# Maximum shift of a host atom and outward shift of the neighbours for a set of point defects in crystals that contain cadmium

Below are maximum shift of a host atom and outward shift of the neighbours of 12 point defects in crystals that contain cadmium. They come from MACE-MPA-0 calculations run in MACE 0.3.16.

```
crystal	crystal structure	defect	max. shift of a host atom (Å)	mean outward shift of neighbours (Å)
CdHgPI	Pmm2	P-on-I antisite, cell of 32 atoms	0.737	-0.57
CdPbAs2	I-42d	Cd vacancy, cell of 31 atoms	0.330	-0.32
CdSnO3	R3c	Sn-on-Cd antisite, cell of 40 atoms	0.208	-0.20
CdCu2GeSe4	I-42m	Ge vacancy, cell of 31 atoms	0.290	-0.16
CdS	I-4m2	Cd vacancy, +2% biaxial strain in the (001) plane, cell of 31 atoms	0.146	-0.14
Cd5SeS4	R3m	Cd vacancy (site 4 of 5), cell of 29 atoms	0.208	-0.13
Zn3CdO4	Cm	O vacancy (site 5 of 8), cell of 31 atoms	0.319	-0.12
Mg2ZnCdO4	Cm	O vacancy (site 2 of 8), cell of 31 atoms	0.490	-0.03
MgZn2CdO4	P3m1	Mg-on-Zn antisite (site 2 of 2), cell of 32 atoms	0.025	-0.01
Mg5Cd2O7	C2/m	O vacancy (site 3 of 4), cell of 41 atoms	0.727	-0.01
ZnCdSnO4	Imma	O vacancy (next to 2 Cd, 1 Sn and 1 Zn), cell of 27 atoms	0.556	0.07
Zn3CdS4	P3m1	Cd-on-Zn antisite (site 1 of 3), cell of 32 atoms	0.157	0.14
```

In these data, the maximum shift of a host atom does not follow the outward shift of the neighbours in any clear way. Averaged over the 5 crystals that contain zinc, the outward shift of the neighbours is 0.01 Å. The remaining crystals give −0.22 Å. The outward shift of the neighbours ranges from −0.57 Å for the P-on-I antisite in CdHgPI to 0.14 Å for the Cd-on-Zn antisite in Zn3CdS4.